Here are 21 aluminium vacancies in crystals that contain nitrogen, and for each one we've got the maximum shift of a host atom and defect formation energy, computed with PET-OMat-S using UPET.

```
crystal      crystal structure                                                                               defect  max. shift of a host atom (Å)  defect formation energy (eV)
Al5BP2N4                  P3m1                                           Al vacancy (site 3 of 5), cell of 35 atoms                          2.080                           1.9
Al4Ga3InN8                  Pm                                           Al vacancy (site 1 of 4), cell of 31 atoms                          0.309                           8.5
Zr2AlN                P6_3/mmc                                                         Al vacancy, cell of 31 atoms                          0.064                           2.6
ScAl3In2N6                P31m                                                         Al vacancy, cell of 35 atoms                          0.440                           8.5
Al3PN2                    P3m1                                           Al vacancy (site 3 of 6), cell of 35 atoms                          0.416                           5.1
AlGaIn2N4                   Pm                                                         Al vacancy, cell of 31 atoms                          0.394                           9.0
Sc2Al2InN5                R-3m                                                         Al vacancy, cell of 39 atoms                          0.120                           7.2
Sc4Al3GaN8                  Pm                                           Al vacancy (site 1 of 3), cell of 31 atoms                          0.251                           6.6
AlGa3P2N2                   Cm                                                         Al vacancy, cell of 31 atoms                          0.584                           4.1
Al4PN3                      Pm  Al vacancy (site 3 of 4), +1.5% biaxial strain in the (001) plane, cell of 31 atoms                          0.630                           4.8
Sc2AlIn2N5                 R3m                                                         Al vacancy, cell of 39 atoms                          0.172                           6.7
Sc3AlN4                   Pmmm               Al vacancy, +0.75% biaxial strain in the (100) plane, cell of 31 atoms                          0.251                           6.9
Al5GaAs2N4                P3m1                                           Al vacancy (site 4 of 5), cell of 35 atoms                          0.403                           2.7
Al3InN4                     Cm                                           Al vacancy (site 2 of 3), cell of 31 atoms                          0.383                           8.4
Ti4Al2CN                 P-3m1                                                         Al vacancy, cell of 31 atoms                          0.041                           2.7
Al3B5N8                     Cm                                           Al vacancy (site 1 of 3), cell of 31 atoms                          0.217                           6.8
YAlInN3                   P3m1                                                         Al vacancy, cell of 23 atoms                          0.190                           6.5
Al5InN6                     Cm                                           Al vacancy (site 1 of 5), cell of 35 atoms                          0.285                           9.1
AlIn2N3                   P3m1                                           Al vacancy (site 2 of 2), cell of 35 atoms                          0.668                           7.3
Sc2Al3In3N8               Cmm2                                           Al vacancy (site 2 of 2), cell of 31 atoms                          0.500                           8.8
Al6P5N                    P31m                                           Al vacancy (site 3 of 3), cell of 35 atoms                          1.008                           4.5
```

Of all the crystals listed, the Al vacancy in Al5InN6 comes out with the highest defect formation energy, 9.1 eV, while the Al vacancy in Al5BP2N4 has the lowest, 1.9 eV. There's no obvious trend connecting defect formation energy with maximum shift of a host atom in these data.